Films that contain molybdenum and their surface energy, density of states near the Fermi level and work function

For 19 films that contain molybdenum, we calculated the surface energy, density of states near the Fermi level and work function with PBEsol, running VASP. Here is what came out.

| crystal | crystal structure | film | surface energy (J/m²) | DOS within 0.2 eV of the Fermi level (states/eV per atom) | work function (eV) |
|---|---|---|---|---|---|
| MoSi2(001) | I4/mmm | 11.7 Å | 2.628 | 0.349 | 4.49 |
| WMoSi4(100) | Cmmm | 9.0 Å | 2.490 | 0.453 | 4.37 |
| MoB2(10-10) | P6_3/mmc | 5.0 Å | 2.795 | 0.468 | 4.56 |
| MgMnMo2N4(11-20) | P-3m1 | 5.7 Å | 2.917 | 0.570 | 4.14 |
| In2WMoAs2(010) | C2/m | 8.3 Å | 1.086 | 0.630 | 4.20 |
| MoP(11-20) | P6_3/mmc | 4.8 Å | 2.398 | 0.658 | 4.50 |
| WMo6(11-20) | R-3 | 11.7 Å | 3.324 | 0.725 | 4.30 |
| W2Mo5(001) | C2/m | 15.5 Å | 3.663 | 0.734 | 4.01 |
| WMo2(010) | Fmmm | 11.1 Å | 3.252 | 0.764 | 4.69 |
| Ti2Mo2CN(100) | I-4m2 | 4.2 Å | 2.080 | 0.790 | 3.98 |
| Ni3Mo(100) | Pmmn | 4.2 Å | 2.505 | 0.840 | 5.12 |
| Zr3Ru2MoSi3(010) | Amm2 | 5.9 Å | 2.745 | 0.888 | 4.00 |
| TaMo(010) | Cmmm | 6.9 Å | 2.884 | 0.944 | 4.84 |
| IrMo(10-10) | R-3m | 6.3 Å | 3.107 | 1.062 | 4.72 |
| RhMo(11-20) | WC type | 5.5 Å | 2.943 | 1.157 | 4.45 |
| TiMo(010) | Cmmm | 13.9 Å | 2.406 | 1.163 | 4.72 |
| W3MoSi8(010) | Immm | 3.9 Å | 2.675 | 1.165 | 4.49 |
| TiNi4Mo(110) | C2/m | 5.0 Å | 2.926 | 1.252 | 4.49 |
| Nb3Mo4(110) | C2/m | 4.4 Å | 3.068 | 1.253 | 4.35 |

Knowing the density of states near the Fermi level of a crystal in this table tells us little about its work function. Ni3Mo(100) comes out on top for work function with 5.12 eV, while Ti2Mo2CN(100) sits at the bottom with 3.98 eV.